Crystals that contain selenium compared by densities

Below are 14 crystals that contain selenium with their densities, as calculated using VASP with HSE06. Mean atomic masses were derived from the formulas, not obtained from the calculations.

```
crystal             density (g/cm³)  mean atomic mass (u)
PtSe (rock salt)               12.7                   137
PtSe (zinc blende)             10.2                   137
PbSe (rock salt)                8.1                   143
HgSe (zinc blende)              7.8                   140
CdSe (CsCl type)                7.2                    96
CdSe (rock salt)                6.8                    96
SnSe (CsCl type)                6.7                    99
PbSe (zinc blende)              5.9                   143
SnSe2 (CdI2 type)               5.8                    92
GeSe (rock salt)                5.7                    76
LiTlSe2 (P-4m2)                 5.7                    92
GaSe (P6_3/mmc)                 5.0                    74
ZrSe2 (CdI2 type)               4.9                    83
BeSe (zinc blende)              4.3                    44
```

Density and mean atomic mass tend to rise together here, with some exceptions. One exception: PtSe (rock salt) has the higher density (12.7 g/cm³ against 5.9 g/cm³ for PbSe (zinc blende)), yet its mean atomic mass (137 u) is lower than that of PbSe (zinc blende) (143 u). Why is PbSe (zinc blende) less dense than PtSe (rock salt) when its atoms are heavier? Each atom takes up more room, 40.11 Å³ against 17.92 Å³, and that accounts for it.